The table below gives the maximum shift of a host atom and outward shift of the neighbours of 16 point defects in crystals that contain bismuth, all calculated with MACE-MPA-0+D3(BJ) in MACE 0.3.16.

```
crystal      crystal structure                                                defect  max. shift of a host atom (Å)  mean outward shift of neighbours (Å)
Bi3SbTe5Se                 R3m            Bi vacancy (site 2 of 3), cell of 29 atoms                           0.31                                 −0.18
BiSI                      Pnma                          Bi vacancy, cell of 23 atoms                           1.93                                 −0.87
Bi4Se3                    R-3m  Bi vacancy (next to 3 Bi and 3 Se), cell of 27 atoms                           0.38                                 −0.22
LiRuBi2O6               P2_1/c                   Bi-on-Li antisite, cell of 40 atoms                           0.21                                  0.11
BiTeCl                  P6_3mc                   Te-on-Bi antisite, cell of 24 atoms                           0.11                                  0.01
LiBiBr2Cl2                Cmmm                          Li vacancy, cell of 23 atoms                           0.14                                  0.08
Bi2SO2                  I4/mmm                    S-on-Bi antisite, cell of 25 atoms                           0.59                                 −0.20
Bi3SbTe6                     –     Te vacancy (site 1 of 6), sheet, cell of 19 atoms                           0.20                                 −0.07
Bi2Sb2Te3S3                R3m     Te-on-Sb antisite (site 1 of 2), cell of 30 atoms                           0.07                                  0.01
Bi2I5Br                     Cm      Br-on-I antisite (site 1 of 3), cell of 24 atoms                           0.09                                 −0.02
BiI                       C2/m             I vacancy (site 1 of 2), cell of 23 atoms                           0.51                                 −0.45
Ru2Bi2O7                 Fd-3m                   Bi-on-Ru antisite, cell of 44 atoms                           0.28                                  0.23
BiSbTeSe2                  R3m                          Te vacancy, cell of 34 atoms                           0.25                                 −0.10
Bi3SbTe4S2                 R3m     Te-on-Bi antisite (site 1 of 3), cell of 30 atoms                           0.20                                 −0.01
BiCl                      C2/m            Cl vacancy (site 2 of 2), cell of 23 atoms                           0.28                                 −0.10
BiSbTe3                   R-3m                   Te-on-Sb antisite, cell of 30 atoms                           0.06                                  0.02
```

The maximum shift of a host atom and the outward shift of the neighbours mostly run opposite: where the maximum shift of a host atom is larger, the outward shift of the neighbours tends to be smaller. The Bi-on-Ru antisite in Ru2Bi2O7 and the Br-on-I antisite in Bi2I5Br go against this. The maximum shift of a host atom of the Bi-on-Ru antisite in Ru2Bi2O7 is larger (0.28 Å against 0.09 Å), but its outward shift of the neighbours is larger (0.23 Å against −0.02 Å). For the 3 crystals that contain iodine, the outward shift of the neighbours averages −0.45 Å. The remaining crystals average −0.03 Å.